**Band gaps for a set of crystals that contain oxygen**

We calculated the band gaps for 9 crystals that contain oxygen and collected the results in the table below. The method was HSE06, and the program was VASP 6.6.1. We did not relax the structures in this step. They had already been relaxed with r2SCAN. Unlike the other columns, the mean atomic mass needed no calculation. We worked it out from the formula.

| crystal | structure | mean atomic mass (u) | band gap (eV) |
|---|---|---|---|
| Nb2VPO10 | Pm | 30.6 | 2.17 |
| Ti3GeO8 | Pm | 28.7 | 4.59 |
| Ba2LaTaO6 | Fm-3m | 69.1 | 4.96 |
| Al2CO | P-4m2 | 20.5 | 1.94 |
| LuY2ScO6 | Cm | 49.4 | 5.65 |
| Sr3CaO4 | Pm-3m | 45.9 | 4.84 |
| LiNbO3 | cubic perovskite | 29.6 | 2.92 |
| La2Zr2O7 | Fd-3m | 52.0 | 5.60 |
| BaTiO3 | cubic perovskite | 46.6 | 3.19 |

The band gap was largest for LuY2ScO6 at 5.65 eV and smallest for Al2CO at 1.94 eV. When we sorted the crystals by mean atomic mass, the band gap mostly rose along with it: where the mean atomic mass was higher, the band gap was usually larger too. The trend breaks for Nb2VPO10 and Ti3GeO8. Although the mean atomic mass of Nb2VPO10 is higher (30.6 u, compared with 28.7 u for Ti3GeO8), the band gap of Nb2VPO10 is smaller (2.17 eV, compared with 4.59 eV). We found a further exception when we compared Ba2LaTaO6 with LuY2ScO6. The mean atomic mass of Ba2LaTaO6 was higher, at 69.1 u against 49.4 u, while its band gap was smaller, at 4.96 eV against 5.65 eV. With a mean atomic mass of 45.9 u, Sr3CaO4 was almost level with BaTiO3 at 46.6 u. The band gap, however, was 4.84 eV for Sr3CaO4 and 3.19 eV for BaTiO3.